The table below lists the outward shift of the neighbours and density of states near the Fermi level of 11 point defects in crystals that contain tin, all calculated with rev-vdW-DF2 in VASP 6.6.1.

```
crystal    crystal structure                                             defect  mean outward shift of neighbours (Å)  DOS within 0.4 eV of the Fermi level (states/eV per atom)
PtSnTe4                 P2/m                Te-on-Pt antisite, cell of 24 atoms                                  0.31                                                      0.456
TiSn2Se6                C2/m        Se vacancy (next to 3 Sn), cell of 26 atoms                                  0.27                                                      0.324
ZnSnPbSe3               P3m1                       Zn vacancy, cell of 23 atoms                                  0.14                                                      0.215
Ge3Sn                   P3m1  Sn-on-Ge antisite (site 5 of 6), cell of 32 atoms                                  0.11                                                      0.185
Sn2TeS3                 P3m1  Te-on-Sn antisite (next to 6 S), cell of 24 atoms                                  0.07                                                      0.295
PtSnSe4                P-3m1                Se-on-Sn antisite, cell of 24 atoms                                 −0.02                                                      0.196
SnTe2              CdI2 type                Sn-on-Te antisite, cell of 27 atoms                                 −0.03                                                      0.615
SnO                   P4/nmm                        O vacancy, cell of 31 atoms                                 −0.04                                                      0.067
NbSnS4                  P3m1                       Sn vacancy, cell of 23 atoms                                 −0.06                                                      0.356
CdSn5O6                 P4mm         Sn vacancy (site 3 of 5), cell of 23 atoms                                 −0.06                                                      0.238
Pt2SnSe6               P-3m1                       Sn vacancy, cell of 35 atoms                                 −0.09                                                      0.396
```

Of all the crystals listed, the Te-on-Pt antisite in PtSnTe4 has the largest outward shift of the neighbours (0.31 Å) and the Sn vacancy in Pt2SnSe6 the smallest outward shift of the neighbours (−0.09 Å). There is no obvious trend linking density of states near the Fermi level to outward shift of the neighbours among these crystals.